# Results for crystals of space group C222: Young's modulus and formation energy

The table lists the Young's modulus and formation energy of 16 crystals of space group C222, calculated with PET-OMAD-S in UPET.

| crystal | Young's modulus (GPa) | formation energy (eV/atom) |
|---|---|---|
| Nb8CN5 | 350.4 | −1.1002 |
| Nb8C3N3 | 340.4 | −0.9139 |
| NbV2Si6 | 308.1 | −0.5947 |
| Ta2MoSi6 | 306.4 | −0.5617 |
| TiV2Si6 | 291.5 | −0.6059 |
| Ta3Si2Ge4 | 278.8 | −0.3961 |
| Ti2NbVSi8 | 274.4 | −0.6422 |
| ZrTaMo2Si8 | 273.6 | −0.5419 |
| TiNb2Si6 | 269.4 | −0.6605 |
| Hf2TiWSi8 | 262.1 | −0.5489 |
| ZrHfTi2Si4Ge4 | 211.0 | −0.5637 |
| TiTaSiC3 | 180.7 | −0.0155 |
| W2MoSn6 | 177.3 | 0.3079 |
| Mg3CuAg4 | 75.9 | −0.1409 |
| Si4Ge6SnPb | 75.0 | 0.1048 |
| Mg3Ag5 | 73.6 | −0.1890 |

Crystals with a higher Young's modulus tend to have a lower formation energy, though not without exceptions. An exception is seen for Ta2MoSi6 and TiNb2Si6: Ta2MoSi6 has the higher Young's modulus of the two (306.4 GPa against 269.4 GPa), yet its formation energy is higher (−0.5617 eV/atom against −0.6605 eV/atom). Of the crystals listed, W2MoSn6 has the highest formation energy, at 0.3079 eV/atom, and Nb8CN5 the lowest, at −1.1002 eV/atom. A mean formation energy of −0.7823 eV/atom is obtained for the 5 crystals that contain niobium, compared with −0.2864 eV/atom for the rest.